For 7 crystals that contain calcium, we calculated the band gap and mean nearest-neighbour distance with SCAN, using GPAW, and gathered the results in the table.

| crystal | structure | band gap (eV) | mean nearest-neighbour distance (Å) |
|---|---|---|---|
| CaPb3 | Cu3Au type | 0.0 | 3.454 |
| CaPb | P4/mmm | 0.0 | 3.371 |
| CaCd | CsCl type | 0.0 | 3.281 |
| CaPd | CsCl type | 0.0 | 3.026 |
| CaMgSe2 | P4/mmm | 2.0 | 2.864 |
| SrCaO2 | R-3m | 3.9 | 2.467 |
| Ca3ZnO4 | Imm2 | 2.7 | 2.161 |

Crystals with a larger band gap tend to have a smaller mean nearest-neighbour distance, though not in every case. Not every crystal fits. SrCaO2 has a band gap of 3.9 eV and Ca3ZnO4 one of 2.7 eV, so the band gap of SrCaO2 is larger. Yet the mean nearest-neighbour distance of SrCaO2 is larger: 2.467 Å against 2.161 Å. CaPb3 has the largest mean nearest-neighbour distance in the table, at 3.454 Å, and Ca3ZnO4 the smallest, at 2.161 Å.